# Table of sheets that contain tin: energy above the bulk, minimum direct gap and ionisation energy

This table covers 11 sheets that contain tin. For each, the energy above the bulk, minimum direct gap and ionisation energy were computed with r2SCAN+rVV10. The unnamed code was used.

| crystal | form | energy above the bulk (J/m²) | minimum direct gap (eV) | ionisation energy (eV) |
|---|---|---|---|---|
| Sn3Se3S | 2 layers | 0.52 | 0.44 | 4.9 |
| SnO | 5 layers | 0.53 | 1.90 | 4.3 |
| Pt2Sn3S10 | 2 layers | 0.29 | 1.90 | 6.6 |
| HfSn3S8 | 3 layers | 0.29 | 1.29 | 7.0 |
| GeSnI2Br2 | 2 layers | 0.20 | 2.14 | 6.0 |
| SnS2 | 2 layers | 0.27 | 2.13 | 7.1 |
| SnTe | 3 layers | 0.50 | 0.80 | 4.3 |
| SnS | single layer | 0.51 | 1.93 | 4.9 |
| Zr3SnS8 | 3 layers | 0.29 | 0.32 | 6.9 |
| TiSnS4 | single layer | 0.28 | 1.00 | 6.7 |
| ZrSnS4 | 5 layers | 0.28 | 1.13 | 6.8 |

Of all entries, the energy above the bulk of SnO is highest (0.53 J/m²). That of GeSnI2Br2 is lowest (0.20 J/m²). Crystals with a higher ionisation energy mostly have a lower energy above the bulk. This is a tendency, not a strict rule. Against this tendency, the energy above the bulk of HfSn3S8 (0.29 J/m²) is higher than that of GeSnI2Br2 (0.20 J/m²), although HfSn3S8 has a higher ionisation energy (7.0 eV against 6.0 eV).